## How films that contain nitrogen compare: density of states near the Fermi level and work function

We calculated the density of states near the Fermi level and work function of 7 films that contain nitrogen. The method was r2SCAN+SOC, and the program was the unnamed code. The results fill the table below. These calculations start from structures that were already relaxed with r2SCAN.

```
crystal,crystal structure,film,DOS within 0.2 eV of the Fermi level (states/eV per atom),work function (eV)
VWN2(100),Imm2,7.0 Å,0.505,4.629
TaMoN(101),P4/nmm,8.6 Å,0.490,4.628
NbWCN(11-20),P3m1,8.7 Å,0.466,4.377
TiNb2N3(010),Cmcm,15.3 Å,0.405,3.709
Zr3NbC2N2(11-20),R-3m,8.1 Å,0.366,2.865
Hf3CN2(001),Immm,19.3 Å,0.310,2.749
ZrTiN2(110),P4/mmm,11.0 Å,0.433,2.301
```

The work function ranges from 2.301 eV for ZrTiN2(110) up to 4.629 eV for VWN2(100). As a rule, the work function goes up with the density of states near the Fermi level. It is a tendency, not a law. The tendency does not hold for ZrTiN2(110) and Zr3NbC2N2(11-20). With 0.433 states/eV per atom against 0.366 states/eV per atom, ZrTiN2(110) has the higher density of states near the Fermi level, but with 2.301 eV against 2.865 eV, its work function is smaller.